The formation energy and maximum atomic spin moment of crystals of space group R-3

The following table gives the calculated formation energy and maximum atomic spin moment of 10 crystals of space group R-3. The calculations were carried out with PBE in VASP. The mean atomic mass given in the table is not a result of the calculations but follows directly from the formula.

| crystal | formation energy (eV/atom) | max. spin moment of an atom (μB) | mean atomic mass (u) |
|---|---|---|---|
| Y3CoAu5 | -0.65 | 1.65 | 145.61 |
| Co3NiSb6As6 | -0.20 | 0.00 | 88.47 |
| FeNiO3 | -1.06 | 1.30 | 32.51 |
| ScFeO3 | -2.32 | 3.90 | 29.76 |
| Ca3MnAg5 | -0.16 | 4.01 | 79.39 |
| Cr2Se3 | -0.53 | 3.07 | 68.18 |
| InFeO3 | -1.33 | 3.89 | 43.73 |
| Fe13Pd7Rh6 | 0.03 | 3.13 | 80.32 |
| Al7Ga6Co13 | -0.31 | 0.69 | 52.82 |
| CdCo2Sb2P6O24 | -1.77 | 2.98 | 29.82 |

In general, a higher formation energy is accompanied by a higher mean atomic mass, although the relation is not strict. Comparison of Ca3MnAg5 with Y3CoAu5 shows a departure from this pattern. The formation energy of Ca3MnAg5 is higher (-0.16 eV/atom compared with -0.65 eV/atom), whereas its mean atomic mass is lower (79.39 u compared with 145.61 u).